**Results for crystals of space group P-3m1: Fermi velocity and density of states near the Fermi level**

This table holds the calculated Fermi velocity and density of states near the Fermi level of 10 crystals of space group P-3m1. The calculations were done in FLEUR MaX-R8.1 at the PBE level. The atomic positions and cell shapes were relaxed with PBEsol first. Keep in mind that the mean atomic mass comes from the chemical formula, not from the calculations.

| crystal | mean Fermi velocity (×10⁵ m/s) | mean atomic mass (u) | DOS within 0.2 eV of the Fermi level (states/eV per atom) |
|---|---|---|---|
| Ag3Sn | 11.168 | 110.6 | 0.3 |
| GaAg3 | 10.545 | 98.3 | 0.3 |
| ZrCrSb2 | 3.593 | 96.7 | 0.6 |
| Zr2BC | 5.140 | 51.3 | 0.4 |
| CoPd | 3.912 | 82.7 | 0.8 |
| AgSn3 | 9.272 | 116.0 | 0.5 |
| Ni2Pt | 2.941 | 104.2 | 1.5 |
| ZnFeTe2 | 4.543 | 94.1 | 0.3 |
| NbMnP2 | 3.270 | 52.4 | 0.5 |
| CrFeSe2 | 2.011 | 66.4 | 0.6 |

Crystals with a higher Fermi velocity mostly have a lower density of states near the Fermi level. This does not hold for CoPd and NbMnP2. The Fermi velocity of CoPd is higher (3.912 ×10⁵ m/s against 3.270 ×10⁵ m/s), but its density of states near the Fermi level of 0.8 states/eV per atom is higher than the 0.5 states/eV per atom of NbMnP2.